### Computed formation energy and net spin moment per atom of crystals that contain iridium

We calculated the formation energy and net spin moment per atom of 8 crystals that contain iridium with PBE+U. The runs were done in VASP 6.6.1. The table below collects the results. The mean atomic mass is not a computed result. It follows directly from the chemical formula.

```
crystal      structure  mean atomic mass (u)  formation energy (eV/atom)  net moment per atom (μB)
Ca7MnIr2O12        R32                  41.5                       -2.63                      0.27
Ca2MnIrO6       P2_1/c                  42.3                       -2.33                      0.20
LiMnIrO4          Imma                  45.4                       -1.74                      0.44
Mn4Ir2O9         P-3c1                  49.9                       -1.63                      1.07
Mn2Ni2Ir2O9      P-3c1                  50.4                       -1.38                      0.67
Sr3CrIrO6         R-3c                  54.8                       -2.50                      0.00
Ba3Cr2IrO9    P6_3/mmc                  56.8                       -2.46                      0.00
EuIr4B4         P4_2/n                 107.1                       -0.47                      0.77
```

In most cases, the crystals with a higher formation energy also have a larger net spin moment per atom. An exception appears for Ba3Cr2IrO9 and Ca7MnIr2O12. Their formation energies are -2.46 eV/atom and -2.63 eV/atom, so the formation energy of Ba3Cr2IrO9 is higher. Their net spin moments per atom are 0.00 μB and 0.27 μB, so the net spin moment per atom of Ba3Cr2IrO9 is smaller.